Lattice parameter c and volume per atom computed for crystals of space group R-3

We calculate the lattice parameter c and volume per atom of 7 crystals of space group R-3 with LDA+U in SIESTA, and the following table reports the results.

| crystal | c (Å) | volume per atom (Å³) |
|---|---|---|
| MgSnO3 | 13.954 | 11.2 |
| ZrZnO3 | 13.735 | 11.2 |
| HfZnO3 | 13.737 | 11.0 |
| CaMnC2O6 | 15.644 | 10.6 |
| CaMgC2O6 | 15.434 | 10.2 |
| CaZnC2O6 | 15.437 | 10.2 |
| TiZnO3 | 13.631 | 10.1 |

Among these crystals, CaMnC2O6 has the largest lattice parameter c, 15.644 Å, and TiZnO3 the smallest, 13.631 Å. The volume per atom does not follow the lattice parameter c in any evident way here. A mean lattice parameter c of 15.505 Å characterizes the 3 crystals that contain calcium, compared with 13.764 Å for the others. We see a steady rise in the lattice parameter c when a single element moves down its group: TiZnO3 13.631 Å, ZrZnO3 13.735 Å, HfZnO3 13.737 Å.